### Change in volume per atom and substitution energy across selenium-doped crystals

The table lists the change in volume per atom and substitution energy of 13 selenium-doped crystals, all calculated with MACE-MPA-0 in MACE 0.3.16.

```
crystal     crystal structure                      defect  change in volume (%)  substitution energy (eV)
BN                   wurtzite  Se-doped, cell of 48 atoms                 3.983                     10.16
MgAl2O4                  Cmcm  Se-doped, cell of 70 atoms                 3.272                      7.87
Li7TaO6                    R3  Se-doped, cell of 56 atoms                 4.439                      4.67
Ge3N4                  P6_3/m  Se-doped, cell of 28 atoms                 3.703                      2.31
GaInN2                    R3m  Se-doped, cell of 28 atoms                 4.768                      1.23
InN                 rock salt  Se-doped, cell of 32 atoms                 5.840                      1.23
RbSn2AsBr2              P-6m2  Se-doped, cell of 24 atoms                −0.213                      0.81
RbYSO                    Pmm2  Se-doped, cell of 32 atoms                 0.929                      0.30
ZnS               zinc blende  Se-doped, cell of 32 atoms                 1.044                      0.26
AlGa2P3                  Imm2  Se-doped, cell of 30 atoms                 0.748                     −0.01
Ba2CuHgS4              P4/mmm  Se-doped, cell of 32 atoms                 0.761                     −0.08
NaNO2                    Imm2  Se-doped, cell of 32 atoms                 3.097                     −0.17
Al4P3N                  P-43m  Se-doped, cell of 32 atoms                 0.533                     −0.36
```

The substitution energy spans from −0.36 eV for Se-doped Al4P3N to 10.16 eV for Se-doped BN. As the change in volume per atom grows, the substitution energy tends to grow with it, though not in every case. An exception appears between Se-doped NaNO2 (change in volume per atom 3.097 %, substitution energy −0.17 eV) and Se-doped RbSn2AsBr2 (change in volume per atom −0.213 %, substitution energy 0.81 eV). The change in volume per atom is larger for Se-doped NaNO2, but its substitution energy is lower.

All defects are treated as neutral. Their energies refer to exchange of atoms with the pure elements.